For 20 crystals of four elements, the table gives effective electron mass and effective hole mass as calculated with PBEsol in VASP 6.6.1. Mean atomic masses are taken from the formula and are not results of the calculations.

\begin{tabular}{lrrr}
\hline
crystal & electron mass (mₑ) & mean atomic mass (u) & hole mass (mₑ) \\
\hline
YScAl2O6 (R3) & 0.70 & 28 & 1.020 \\
SrLi4Se2Br2 (P4/mmm) & 0.65 & 48 & 0.771 \\
LiLu4ScS8 (F-43m) & 0.55 & 72 & 0.683 \\
LuYSc2O6 (P4/mmm) & 0.52 & 45 & 0.633 \\
K3TaNb2O9 (P4mm) & 0.40 & 42 & 1.596 \\
Y2ScInN4 (R-3m) & 0.39 & 49 & 0.545 \\
BaSrIn2As2 (Pm) & 0.35 & 101 & 0.233 \\
LaBi2ClO4 (P4/mmm) & 0.27 & 82 & 0.995 \\
MgZn5Al4N8 (C2) & 0.26 & 32 & 1.284 \\
Zn3AgSbO6 (R-3c) & 0.25 & 47 & 1.959 \\
YScGaN3 (Cmmm) & 0.22 & 41 & 0.351 \\
AlIn3B2N6 (Cm) & 0.21 & 40 & 0.386 \\
MgPb2Se2S (Cmc2\_1) & 0.18 & 105 & 0.202 \\
CsKPb2I6 (P4/mmm) & 0.15 & 135 & 0.116 \\
AlGa9In2N12 (P31m) & 0.15 & 44 & 0.445 \\
Zn6Cd2SeS7 (Cm) & 0.15 & 58 & 0.432 \\
Al3In2As3P2 (R3m) & 0.09 & 60 & 0.218 \\
AlGa3TlP5 (R3m) & 0.09 & 60 & 0.216 \\
AlGa2As2P (Cm) & 0.09 & 58 & 0.176 \\
Zn6TeSe3S2 (P2) & 0.08 & 68 & 0.355 \\
\hline
\end{tabular}

The effective hole mass is largest for Zn3AgSbO6 (1.959 mₑ) and smallest for CsKPb2I6 (0.116 mₑ). Crystals with a larger effective hole mass mostly have a larger effective electron mass as well, though not without exceptions. Against the trend, the effective electron mass of Zn3AgSbO6 (0.25 mₑ) is smaller than that of LiLu4ScS8 (0.55 mₑ), even though the effective hole mass of Zn3AgSbO6 is larger, 1.959 mₑ against 0.683 mₑ. On average, the effective hole mass is 1.241 mₑ for the 5 crystals that contain oxygen and 0.428 mₑ for the others.